## Results for films that contain molybdenum: surface energy, minimum direct gap, ionisation energy and electron affinity

Using r2SCAN in the unnamed code, we calculate the surface energy, minimum direct gap, ionisation energy and electron affinity for each of 6 films that contain molybdenum. The table shows the values.

```json
[
  {"crystal": "WMoSi2C4(11-20)", "crystal structure": "P3m1", "film": "7.7 Å", "surface energy (J/m²)": 2.12, "minimum direct gap (eV)": 0.19, "ionisation energy (eV)": 4.8, "electron affinity (eV)": 4.7},
  {"crystal": "In2MoO6(001)", "crystal structure": "P4_2/mnm", "film": "9.6 Å", "surface energy (J/m²)": 1.33, "minimum direct gap (eV)": 1.91, "ionisation energy (eV)": 5.1, "electron affinity (eV)": 3.2},
  {"crystal": "CaMoO4(101)", "crystal structure": "I4_1/a", "film": "14.2 Å", "surface energy (J/m²)": 0.67, "minimum direct gap (eV)": 3.95, "ionisation energy (eV)": 6.4, "electron affinity (eV)": 2.4},
  {"crystal": "ZnMoO4(110)", "crystal structure": "P2/c", "film": "7.2 Å", "surface energy (J/m²)": 0.67, "minimum direct gap (eV)": 2.94, "ionisation energy (eV)": 8.2, "electron affinity (eV)": 5.4},
  {"crystal": "SrMoO4(001)", "crystal structure": "I4_1/a", "film": "6.1 Å", "surface energy (J/m²)": 0.51, "minimum direct gap (eV)": 4.27, "ionisation energy (eV)": 7.3, "electron affinity (eV)": 3.0},
  {"crystal": "BaMoO4(001)", "crystal structure": "I4_1/a", "film": "9.5 Å", "surface energy (J/m²)": 0.44, "minimum direct gap (eV)": 4.41, "ionisation energy (eV)": 7.2, "electron affinity (eV)": 2.8}
]
```

BaMoO4(001) gives the lowest surface energy we find in this table, 0.44 J/m², while WMoSi2C4(11-20) gives the highest surface energy, 2.12 J/m². Sorting the rows by surface energy shows that the minimum direct gap mostly drops along the way, so a higher surface energy tends to mean a smaller minimum direct gap.